## Electron affinity and ionisation energy of films that contain cadmium

For each of 18 films that contain cadmium, electron affinity and ionisation energy are given. These were obtained with r2SCAN, run in the unnamed code.

| crystal | crystal structure | film | electron affinity (eV) | ionisation energy (eV) |
|---|---|---|---|---|
| NaCdSb(010) | Pnma | 4.7 Å | 3.0 | 3.938 |
| Zn4CdTe4Se(100) | Imm2 | 6.4 Å | 3.5 | 5.566 |
| ZnCd2Se2S(100) | I-4m2 | 4.2 Å | 3.6 | 5.936 |
| Cd4PbS5(010) | C2/m | 3.9 Å | 3.6 | 5.778 |
| Cd5TeSeS3(11-20) | R3m | 4.2 Å | 3.6 | 6.015 |
| Ga4CdBi4S(010) | R3m | 4.4 Å | 3.6 | 4.721 |
| CdS(11-20) | wurtzite | 4.2 Å | 3.7 | 6.405 |
| In4CdSb4S(11-20) | R3m | 9.1 Å | 3.7 | 4.963 |
| CdHClO(11-20) | P6_3mc | 3.7 Å | 3.8 | 7.843 |
| ZnCdSeS(11-20) | R3m | 6.0 Å | 3.8 | 6.065 |
| Cd2Hg3Te3Se2(010) | Cm | 6.9 Å | 4.1 | 5.376 |
| Cd3Hg2Se2S3(11-20) | R3m | 6.4 Å | 4.3 | 5.814 |
| MgCdO2(10-10) | R-3m | 4.5 Å | 4.5 | 4.525 |
| CdHg2Se2S(100) | Cmc2_1 | 12.8 Å | 4.8 | 5.873 |
| CdSe(110) | – | 8 Å, Se at the surface | 4.8 | 5.203 |
| Cd2Ag3BiO6(010) | C2/m | 15.2 Å | 5.0 | 5.149 |
| Cd2SeS(110) | P4/mmm | 8.3 Å | 5.2 | 5.284 |
| CdAg2SiS4(100) | I-42m | 8.3 Å | 5.5 | 5.984 |

The ionisation energy and the electron affinity vary independently of each other in this set, as far as can be seen. At 7.843 eV, the ionisation energy of CdHClO(11-20) is the highest in the table. The lowest is that of NaCdSb(010), at 3.938 eV.